# Computed formation energy and band gap for crystals of space group Pmc2_1 that contain oxygen

For 12 crystals of space group Pmc2_1 that contain oxygen, the formation energy and band gap were calculated with r2SCAN, using VASP 6.6.1, and are collected in the table. The mean atomic mass was obtained from the formula, not from the calculations.

| crystal | formation energy (eV/atom) | band gap (eV) | mean atomic mass (u) |
|---|---|---|---|
| InAuSnO4 | -1.2983 | 0.00 | 71 |
| InAgSnO4 | -1.4618 | 0.41 | 58 |
| NaInSnO4 | -1.8996 | 2.32 | 46 |
| LiInSnO4 | -1.9753 | 2.74 | 43 |
| HgGeH2O4 | -1.0891 | 0.82 | 42 |
| AlCdNO | -1.5169 | 1.15 | 42 |
| MoSnO5 | -1.7489 | 1.57 | 42 |
| CdTiO3 | -2.5512 | 2.74 | 42 |
| MgZnO2 | -2.2990 | 2.65 | 30 |
| TiSiO4 | -3.1218 | 4.20 | 23 |
| MnFeH2O4 | -1.5780 | 0.00 | 22 |
| MgAlNO | -2.2328 | 3.49 | 20 |

Crystals with a higher formation energy mostly have a smaller band gap. One exception is given by HgGeH2O4 and MnFeH2O4, with values of formation energy of -1.0891 eV/atom and -1.5780 eV/atom and values of band gap of 0.82 eV and 0.00 eV. Here the crystal with the higher formation energy, HgGeH2O4, has the larger band gap.